## Crystals that contain magnesium and their computed formation energy and band gap

Using GPAW with PBE, the formation energy and band gap were calculated for 13 crystals that contain magnesium, and the table below presents them side by side. It is worth remembering that PBE usually gives band gaps that are smaller than those measured.

```
crystal              formation energy (eV/atom)  band gap (eV)
Mg3In2SiO8 (Cm)                          -2.240            2.3
MgAl2C2 (P-3m1)                          -0.106            1.7
Mg2HgTe2Se (I-4m2)                       -0.750            0.8
MgS (rock salt)                          -1.450            2.8
Mg3SeS2 (P-3m1)                          -1.369            2.0
Ba2Mg3Zr2Co2 (P2/m)                       0.102            0.0
Mg3TeSe2 (P-3m1)                         -1.073            0.5
Mg2Zn2TeS3 (Amm2)                        -0.953            1.0
MgSe (wurtzite)                          -1.262            2.6
MgHg7O8 (P3m1)                           -0.487            0.0
MgCuSn2H6 (Amm2)                          0.267            0.0
Mg5In2 (C2/m)                            -0.085            0.0
Mg5Ge3H (I4/mcm)                         -0.188            0.0
```

The two ends of the table in formation energy are MgCuSn2H6, with 0.267 eV/atom, and Mg3In2SiO8, with -2.240 eV/atom, the former having the highest formation energy and the latter the lowest formation energy. On the whole, the formation energy and the band gap move in opposite directions: where the formation energy is higher, the band gap is mostly smaller, with some exceptions. Compare MgAl2C2 with Mg3TeSe2: MgAl2C2 has the higher formation energy, -0.106 eV/atom against -1.073 eV/atom, while its band gap of 1.7 eV is larger than the 0.5 eV of Mg3TeSe2.